The densities of states near the Fermi level of crystals of space group P4mm compared

Here we look at 7 crystals of space group P4mm. Their densities of states near the Fermi level, given in the table, come from calculations with SCAN carried out in GPAW. The crystal structures used here had been relaxed beforehand with another method, rev-vdW-DF2. The mean atomic mass is fixed by the formula, so it is not among the calculated results.

```
crystal     DOS within 0.2 eV of the Fermi level (states/eV per atom)  mean atomic mass (u)
GaCuO2                                                            0.3                 41.32
Ni2AsCl                                                           0.7                 56.94
Cu2AsCl                                                           0.3                 59.37
ZnSnS2                                                            0.1                 62.05
GaAuO2                                                            0.4                 74.67
CaZnSn2Se4                                                        0.2                 82.35
CdSnTe2                                                           0.4                121.58
```

The mean atomic mass does not follow the density of states near the Fermi level in any obvious way here. The density of states near the Fermi level is highest for Ni2AsCl, at 0.7 states/eV per atom, and lowest for ZnSnS2, at 0.1 states/eV per atom.